The table lists 7 crystals of three elements with their band gap and effective electron mass, calculated with WC in SIESTA 5.4.2. Each crystal structure had been relaxed with PBE beforehand.

| crystal | structure | band gap (eV) | electron mass (mₑ) |
|---|---|---|---|
| BiVO4 | I4_1/a | 2.15 | 1.09 |
| HfWO5 | Pmn2_1 | 1.04 | 0.80 |
| BiSbO4 | I4_1/a | 2.13 | 0.72 |
| Mg6ZnS7 | R-3m | 1.89 | 0.39 |
| CaMgGe | half-Heusler | 0.92 | 0.36 |
| Hf3TiS8 | P-4m2 | 0.30 | 0.16 |
| Zn5Te3Se2 | R3m | 0.57 | 0.08 |

The band gap and the effective electron mass tend to rise together: a larger band gap usually means a larger effective electron mass. BiSbO4 and HfWO5 go against this tendency: BiSbO4 has the larger band gap (2.13 eV against 1.04 eV), yet its effective electron mass, 0.72 mₑ, is smaller than that of HfWO5, 0.80 mₑ. Of the crystals listed, 3 contain oxygen. Their mean band gap is 1.77 eV, compared with 0.92 eV for the others.